We tabulate the Drude plasma energy, product of resistivity and mean free path and density for 18 crystals that contain tungsten. Every entry was calculated. The method is r2SCAN, and the program is the unnamed code.

```
crystal  structure  Drude plasma energy (eV)  resistivity × mean free path (×10⁻¹⁶ Ω m²)  density (g/cm³)
NbWC        Pmn2_1                     5.243                                        10.8           12.178
W3N2          R-3m                     6.974                                         7.8           16.970
WMoN          Imma                     4.966                                        10.2           13.408
CoW2B2        Immm                     4.476                                        10.4           14.653
WB2           R-3m                     6.813                                         8.3           12.462
VWC2         P-4m2                     4.871                                         9.4            8.887
TaW         P4/mmm                     6.721                                         7.3           17.977
VWCO           R3m                     5.113                                         9.4           10.611
WMoN2        P-6m2                     7.704                                         5.6           12.767
ZrVW2N2       Amm2                     3.682                                        13.1           11.687
Ta2WCN2      P-6m2                     1.786                                        35.5           15.038
Pt2WMo      P4/mmm                     6.265                                         7.9           18.256
RhIrWMo       Pmmm                     7.118                                         8.1           16.253
TiWC2        P-4m2                     4.878                                        11.6            8.227
AlWCN         P3m1                     3.008                                        24.3            8.320
W2Ge3       I4/mmm                     4.889                                        13.2           12.850
NbWC        P4/nmm                     6.585                                         8.4           12.198
VWMoC         P3m1                     4.319                                         9.2           10.942
```

The Drude plasma energy mostly falls as the product of resistivity and mean free path grows. A few crystals may break this pattern. Compare NbWC (Pmn2_1) with VWMoC. The product of resistivity and mean free path is larger for NbWC (Pmn2_1), at 10.8 ×10⁻¹⁶ Ω m² against 9.2 ×10⁻¹⁶ Ω m². The Drude plasma energy of NbWC (Pmn2_1), 5.243 eV, is nevertheless higher than that of VWMoC, 4.319 eV. The largest product of resistivity and mean free path belongs to Ta2WCN2, with 35.5 ×10⁻¹⁶ Ω m². The smallest belongs to WMoN2, with 5.6 ×10⁻¹⁶ Ω m². 6 crystals contain nitrogen. Their mean product of resistivity and mean free path is 16.1 ×10⁻¹⁶ Ω m². The mean for the others is 9.5 ×10⁻¹⁶ Ω m².